# Calculated volume per atom and maximum atomic spin moment of crystals of space group P6_3/mcm

For 14 crystals of space group P6_3/mcm, the volume per atom and maximum atomic spin moment were calculated with PBE, using VASP 6.6.1. The table collects the results. The mean atomic mass in the table follows from the formula alone and needs no calculation.

| crystal | mean atomic mass (u) | volume per atom (Å³) | max. spin moment of an atom (μB) |
|---|---|---|---|
| Zr5FeSn3 | 96.45 | 21.26 | 0.00 |
| Sc3Mn2Sb3 | 76.25 | 20.72 | 3.31 |
| Al2Co6Hg3 | 91.76 | 15.01 | 1.62 |
| V5Ge3B | 53.71 | 12.85 | 0.00 |
| Zr2V3Au3 | 115.77 | 18.51 | 0.00 |
| Cr5Si3B | 39.45 | 11.11 | 0.75 |
| Mn5In3B | 70.00 | 15.55 | 3.16 |
| Hf5CoSn3 | 145.28 | 20.55 | 0.00 |
| Ti5VSn3 | 71.82 | 18.12 | 0.00 |
| Ti5CoSn3 | 72.71 | 17.84 | 0.00 |
| V5Sb3P | 72.33 | 16.32 | 0.64 |
| Y5CoSn3 | 95.51 | 26.21 | 0.48 |
| La5CrSn3 | 122.52 | 31.46 | 3.78 |
| Zr5FeAs3 | 81.86 | 18.40 | 1.52 |

The largest volume per atom belongs to La5CrSn3 (31.46 Å³), the smallest volume per atom to Cr5Si3B (11.11 Å³). In general, the mean atomic mass is higher where the volume per atom is larger, though not in every case. The tendency does not hold for Ti5VSn3 and Al2Co6Hg3. The volume per atom of Ti5VSn3 is larger (18.12 Å³ against 15.01 Å³), but its mean atomic mass is lower (71.82 u against 91.76 u). For the volume per atom, the mean is 13.17 Å³ over the 3 crystals that contain boron and 20.40 Å³ over all others. Sc3Mn2Sb3 and Hf5CoSn3 have nearly the same volume per atom, 20.72 Å³ and 20.55 Å³, but clearly different mean atomic masses: 76.25 u and 145.28 u.